### Overview of crystals of space group P4mm with calculated band gaps

The values in this table come from LDA calculations in GPAW with local orbitals and cover the band gaps of 10 crystals of space group P4mm. All calculations use structures relaxed beforehand with rev-vdW-DF2. Unlike the other columns, the mean atomic mass requires no calculation beyond the formula.

```
crystal	mean atomic mass (u)	band gap (eV)
MgCdGe2O4	43.2	0.5
CdCu2PbSe4	95.3	0.0
MgCuO2	30.0	0.0
ZnPbO2	76.1	1.5
Fe2PCl	44.5	0.0
AgSn2SbBr8	92.2	0.0
Pb4TeSe3	149.2	0.3
SnPbO3	74.8	0.7
CdCu2PbS4	71.9	0.0
ZnSnO2	54.0	1.4
```

Sorting by band gap leaves the mean atomic mass without a recognizable pattern. The 5 crystals that contain oxygen have a mean band gap of 0.8 eV, the others a mean of 0.1 eV.